Below are the maximum atomic spin moment and maximum gap near the Fermi level of 10 point defects in crystals that contain oxygen. All values come from calculations with vdW-DF-cx in SIESTA. All crystal structures had first been relaxed with r2SCAN, and the calculations start from these.

| crystal | crystal structure | defect | max. spin moment of an atom (μB) | max. gap near the Fermi level (eV) |
|---|---|---|---|---|
| Y2O3 | Ia-3 | Ba-doped, cell of 40 atoms | 0.074 | 4.0 |
| MgO2 | Pa-3 | 6.25% B | 0.127 | 2.1 |
| Li3BiO4 | P2/c | Li vacancy (site 2 of 3), cell of 31 atoms | 0.177 | 1.6 |
| In2O3 | R-3c | 3.57% Li | 0.183 | 1.1 |
| Al2SiO5 | P-1 | Al-on-Si antisite (site 1 of 2), cell of 32 atoms | 0.255 | 5.7 |
| TiGeO4 | I4_1/a | Nb-doped, cell of 24 atoms | 0.294 | 2.7 |
| LaYAl2O6 | Imm2 | Al vacancy, cell of 39 atoms | 0.424 | 3.9 |
| YScSi2O7 | C2 | Ga-doped, cell of 33 atoms | 0.506 | 4.6 |
| Ta2O5 | C2/c | 10% N | 0.630 | 2.0 |
| ZrO2 | P4_2/nmc | Nb-doped, cell of 24 atoms | 0.720 | 3.3 |

The maximum gap near the Fermi level does not rise or fall with the maximum atomic spin moment in any consistent manner here.